Calculated density of states near the Fermi level, lattice parameter a and formation energy of crystals of space group P-6m2 that contain selenium

Each row of the table is one of 12 crystals of space group P-6m2 that contain selenium, with its density of states near the Fermi level, lattice parameter a and formation energy as obtained from rev-vdW-DF2 calculations in Quantum ESPRESSO.

| crystal | DOS within 0.2 eV of the Fermi level (states/eV per atom) | a (Å) | formation energy (eV/atom) |
|---|---|---|---|
| ReTeSe | 0.98 | 3.461 | 0.1149 |
| TaReSe2S2 | 0.73 | 3.352 | -0.6160 |
| TiTeSe | 0.59 | 3.589 | -0.7927 |
| NbMoSe2S2 | 0.51 | 3.316 | -0.9516 |
| TaMoSe2S2 | 0.50 | 3.307 | -0.8922 |
| ReMoTe2Se2 | 0.48 | 3.483 | -0.1408 |
| NbWSe4 | 0.47 | 3.375 | -0.7269 |
| PtMoTe2Se2 | 0.38 | 3.437 | -0.2673 |
| WSnSe4 | 0.32 | 3.508 | -0.2246 |
| CdSiSe2 | 0.26 | 4.389 | -0.0987 |
| TiWSe4 | 0.26 | 3.381 | -0.7766 |
| CdSnTeSe | 0.19 | 4.445 | -0.1372 |

Looking at the lattice parameter a column, CdSnTeSe comes out on top with 4.445 Å and TaMoSe2S2 at the bottom with 3.307 Å. The formation energy mostly follows the lattice parameter a, so that a larger lattice parameter a tends to come with a higher formation energy.

One exception is TiTeSe compared with PtMoTe2Se2: its lattice parameter a is larger, 3.589 Å against 3.437 Å, but its formation energy of -0.7927 eV/atom is lower than the -0.2673 eV/atom of PtMoTe2Se2. If only the 3 crystals that contain sulfur are considered, the mean lattice parameter a is 3.325 Å. The remaining crystals give a mean of 3.674 Å.